Using VASP and the MS2 method, we computed the densities of states near the Fermi level for 12 crystals that contain cobalt, and the table gathers them in one place. These calculations start from structures that had already been relaxed, using r2SCAN rather than the method applied here. One column is different in kind: the mean atomic mass is simply worked out from the formula of each crystal.

| crystal | structure | DOS within 0.2 eV of the Fermi level (states/eV per atom) | mean atomic mass (u) |
|---|---|---|---|
| VCoO4 | Cmmm | 0.28 | 28.98 |
| CoNi2Si6 | Immm | 0.13 | 38.31 |
| CoSi | Pmmn | 0.33 | 43.51 |
| CoNi2PtSi4 | Pm | 0.27 | 60.47 |
| KCo2As2 | I4/mmm | 0.34 | 61.36 |
| CoCu4 | R-3m | 0.39 | 62.62 |
| RbCo2As2 | I4/mmm | 0.34 | 70.64 |
| CoPdGe | P4/nmm | 0.33 | 79.33 |
| CsCo2As2 | I4/mmm | 0.34 | 80.12 |
| BaCo2As2 | I4/mmm | 0.57 | 81.01 |
| TaCoIrRu | Pmmm | 0.74 | 133.29 |
| LaCoPb2 | Cmcm | 0.61 | 153.06 |

Of all the crystals in the table, TaCoIrRu has the highest density of states near the Fermi level, at 0.74 states/eV per atom, and CoNi2Si6 has the lowest, at 0.13 states/eV per atom. There is a general tendency in the table for a higher mean atomic mass to go along with a higher density of states near the Fermi level.

One exception is CoPdGe. Its mean atomic mass of 79.33 u is higher than the 61.36 u of KCo2As2, but its density of states near the Fermi level, at 0.33 states/eV per atom, is lower than that of KCo2As2, at 0.34 states/eV per atom. The tendency does not hold for CsCo2As2 and CoCu4 either. Here CsCo2As2 is the crystal with the higher mean atomic mass, 80.12 u as opposed to 62.62 u, while its density of states near the Fermi level (0.34 states/eV per atom) is lower than that of CoCu4 (0.39 states/eV per atom). The 3 crystals that contain silicon have a mean density of states near the Fermi level of 0.24 states/eV per atom, while the rest average 0.44 states/eV per atom.